Crystals that contain germanium, with calculated mean nearest-neighbour distance and density

This entry gives mean nearest-neighbour distance and density for 12 crystals that contain germanium. The values come from PET-OMat-S calculations in UPET. The mean atomic mass is not a calculated result. It follows from the formula.

| crystal | structure | mean nearest-neighbour distance (Å) | mean atomic mass (u) | density (g/cm³) |
|---|---|---|---|---|
| Tl2GeTe | I-42d | 2.8121 | 152.25 | 6.845 |
| SiGeSn2 | Fmm2 | 2.6338 | 84.53 | 6.024 |
| ZrWSi2Ge2 | C2 | 2.6245 | 79.42 | 8.303 |
| Zn3Ni3Ge2 | Pm | 2.5481 | 64.68 | 8.240 |
| Pt4SiGe | P-6m2 | 2.5455 | 146.84 | 15.635 |
| Si3Ge8Sn3 | Cm | 2.4930 | 72.96 | 4.768 |
| Si3Ge5 | Cm | 2.4230 | 55.93 | 4.146 |
| Co2Pd2Si3Ge | Pm | 2.3381 | 60.95 | 7.398 |
| MoGeC2 | P3m1 | 1.9957 | 48.15 | 6.359 |
| Na2GeO3 | Cmc2_1 | 1.9483 | 27.77 | 3.197 |
| Ge3SnC4 | Pm | 1.8140 | 48.08 | 5.844 |
| SiGePbO6 | P2 | 1.7212 | 44.88 | 4.150 |

Density ranges from 3.197 g/cm³ for Na2GeO3 to 15.635 g/cm³ for Pt4SiGe. Density and mean atomic mass tend to rise together. Where the density is higher, the mean atomic mass is mostly higher.

ZrWSi2Ge2 goes against this: its density is higher than that of Tl2GeTe (8.303 g/cm³ against 6.845 g/cm³), yet its mean atomic mass is lower (79.42 u against 152.25 u). Density is mean atomic mass over volume per atom. Tl2GeTe has the heavier atoms, but its volume per atom of 36.932 Å³ exceeds the 15.882 Å³ of ZrWSi2Ge2 by enough to make it less dense.